The following table covers 14 crystals of three elements. It shows their calculated volume per atom and density, obtained with r2SCAN in VASP 6.6.1. One column needs no calculation at all. The mean atomic mass comes straight from the chemical formula.

| crystal | structure | volume per atom (Å³) | mean atomic mass (u) | density (g/cm³) |
|---|---|---|---|---|
| SrHfSe3 | P4mm | 28.544 | 100.60 | 5.85 |
| AlIn7As8 | Pmm2 | 27.713 | 89.38 | 5.36 |
| In2AuSb3 | P-3m1 | 26.675 | 131.98 | 8.22 |
| TaNb5Bi6 | Cm | 22.989 | 158.28 | 11.43 |
| Cu5Br4F | I4/mmm | 18.877 | 65.63 | 5.77 |
| Ta3Nb3W2 | Pmmm | 17.399 | 148.66 | 14.19 |
| NbWGe4 | C2/m | 15.609 | 94.54 | 10.06 |
| NiPdGe | P4/nmm | 13.508 | 79.25 | 9.74 |
| AlCu6Sn | P-6m2 | 13.081 | 65.87 | 8.36 |
| HfWO5 | C2 | 12.190 | 63.19 | 8.61 |
| CdSnB4 | Pmmm | 11.724 | 45.73 | 6.48 |
| Ni7Si2Ge2 | P3m1 | 11.714 | 55.66 | 7.89 |
| CaMnO3 | cubic perovskite | 10.357 | 28.60 | 4.59 |
| NbAlO4 | P2_12_12 | 10.159 | 30.65 | 5.01 |

The density is highest for Ta3Nb3W2 (14.19 g/cm³) and lowest for CaMnO3 (4.59 g/cm³). On the whole, a higher density goes with a higher mean atomic mass in this table. A few crystals may not follow this. The tendency does not hold everywhere. Take HfWO5 and SrHfSe3. The density of HfWO5 is 8.61 g/cm³ and that of SrHfSe3 is 5.85 g/cm³, so HfWO5 has the higher density. Even so, the mean atomic mass of HfWO5 is lower than that of SrHfSe3, 63.19 u compared with 100.60 u. Although SrHfSe3 has the heavier atoms, it is the less dense crystal. This follows from the volume per atom, which is 28.544 Å³ for SrHfSe3 but only 12.190 Å³ for HfWO5. Dividing mass by volume, the extra room gives SrHfSe3 the lower density. The 3 crystals that contain tungsten have a mean density of 10.95 g/cm³. For the rest, the mean is 7.15 g/cm³. A useful pair is In2AuSb3 and AlCu6Sn. Their density is almost equal (8.22 g/cm³ and 8.36 g/cm³), but the mean atomic mass is 131.98 u for In2AuSb3 and 65.87 u for AlCu6Sn.